### Crystals that contain phosphorus and their minimum direct gap and mean nearest-neighbour distance

The minimum direct gap and mean nearest-neighbour distance of 14 crystals that contain phosphorus are given below. Each value is a calculated result. The calculations used PBEsol in VASP.

| crystal | structure | minimum direct gap (eV) | mean nearest-neighbour distance (Å) |
|---|---|---|---|
| GaP | Pa-3 | 0.2 | 2.32 |
| Li2P2C | I4/mmm | 0.9 | 2.02 |
| Al3Ga5As4P4 | R3m | 0.9 | 2.39 |
| Ca3P4 | Fdd2 | 1.0 | 2.50 |
| BaPH | R3m | 1.0 | 1.91 |
| Al3In5AsP7 | Cm | 1.2 | 2.45 |
| Al4Ga4AsP7 | P3m1 | 1.2 | 2.37 |
| NaBiPI | R3m | 1.4 | 2.92 |
| NbRuP | half-Heusler | 1.4 | 2.50 |
| Mg2GeSnP4 | I-4 | 1.5 | 2.41 |
| Al3Ga2P5 | Imm2 | 1.6 | 2.36 |
| Li3P | P6_3/mmc | 2.0 | 2.46 |
| AlGaP2S8 | C2 | 2.2 | 2.09 |
| B2AsP | R3m | 2.6 | 1.99 |

The largest mean nearest-neighbour distance belongs to NaBiPI, with 2.92 Å. The smallest belongs to BaPH, with 1.91 Å. There is no clear trend of the minimum direct gap with the mean nearest-neighbour distance in this table. Ca3P4 has a mean nearest-neighbour distance of 2.50 Å, and Li3P one of 2.46 Å. These are nearly equal. The minimum direct gap is 1.0 eV for Ca3P4 but 2.0 eV for Li3P.

Whether each of these crystals can be made remains open. Such calculations do not answer it. Some exist only on paper.